I used SIESTA with revPBE to calculate the band gap and lattice parameter a of 11 crystals of space group Cm that contain selenium. The table collects the results.

<table>
<tr><th>crystal</th><th>band gap (eV)</th><th>a (Å)</th></tr>
<tr><td>Mg2Zn2TeSe3</td><td>1.46</td><td>14.2448</td></tr>
<tr><td>Mg2Cd2TeSe3</td><td>1.10</td><td>14.8260</td></tr>
<tr><td>Mg3Cd2Te3Se2</td><td>1.45</td><td>15.0856</td></tr>
<tr><td>Cd2Hg3Te3Se2</td><td>0.00</td><td>15.2309</td></tr>
<tr><td>Hg4TeSeS2</td><td>0.00</td><td>16.1100</td></tr>
<tr><td>Ga4TeSe2S</td><td>0.63</td><td>11.3120</td></tr>
<tr><td>Al4TeSe2S</td><td>0.00</td><td>11.3135</td></tr>
<tr><td>In4TeSe2S</td><td>0.32</td><td>11.9444</td></tr>
<tr><td>Mg2Hg2TeSe3</td><td>0.46</td><td>14.9220</td></tr>
<tr><td>Zn3Cd2Te3Se2</td><td>0.80</td><td>14.6012</td></tr>
<tr><td>Cd4TeSeS2</td><td>0.57</td><td>16.1474</td></tr>
</table>

Sorting the crystals by band gap does not bring their lattice parameter a into any recognisable order. I split the table into the 5 crystals that contain cadmium and the others. The mean lattice parameter a is 15.1782 Å for the first group and 13.3078 Å for the second.

The band gaps here come from revPBE, which usually gives smaller values than measurements do.